## Distance to the site's neighbours, maximum gap near the Fermi level, change in volume per atom and substitution energy of arsenic-doped crystals

The table lists distance to the site's neighbours, maximum gap near the Fermi level, change in volume per atom and substitution energy for 11 arsenic-doped crystals, calculated with r2SCAN in the unnamed code.

| crystal | crystal structure | defect | mean distance to neighbours (Å) | max. gap near the Fermi level (eV) | change in volume (%) | substitution energy (eV) |
|---|---|---|---|---|---|---|
| ZnWO4 | P2/c | As-doped, cell of 24 atoms | 2.36 | 1.1 | 24.7 | 6.3 |
| TiO2 | Pnma | As-doped, cell of 24 atoms | 2.48 | 0.6 | 6.2 | 7.2 |
| Ga5InN6 | P3m1 | As-doped, cell of 36 atoms | 2.30 | 1.1 | 4.3 | 2.5 |
| Mg2Zn3O5 | R3m | As-doped, cell of 40 atoms | 2.29 | 0.4 | 3.6 | 5.5 |
| YN | rock salt | As-doped, cell of 54 atoms | 2.64 | 0.4 | 2.4 | 3.1 |
| SrCu2S2 | I4/mmm | As-doped, cell of 25 atoms | 2.41 | 1.2 | 1.5 | 1.8 |
| CuAg2PSe4 | I-4 | As-doped, cell of 40 atoms | 2.39 | 0.4 | 0.9 | 0.3 |
| CuInS2 | P-4m2 | As-doped, cell of 32 atoms | 2.45 | 0.3 | 0.9 | 1.4 |
| Ga2S3 | Cc | As-doped, cell of 40 atoms | 2.43 | 1.5 | 0.8 | 2.0 |
| BeCd3S4 | P-43m | As-doped, cell of 32 atoms | 2.25 | 1.6 | 0.8 | 2.7 |
| CaP | P-62m | As-doped, cell of 72 atoms | 2.42 | 0.6 | 0.2 | 0.0 |

The highest substitution energy in the table belongs to As-doped TiO2 (7.2 eV), the lowest to As-doped CaP (0.0 eV). In most pairs of crystals, the one with the larger change in volume per atom also has the higher substitution energy. The tendency does not hold for As-doped SrCu2S2 and As-doped BeCd3S4. Despite a larger change in volume per atom (1.5 % against 0.8 %), As-doped SrCu2S2 has a lower substitution energy, 1.8 eV against 2.7 eV.

The defect energies are for neutral defects, with atoms exchanged with the pure elements.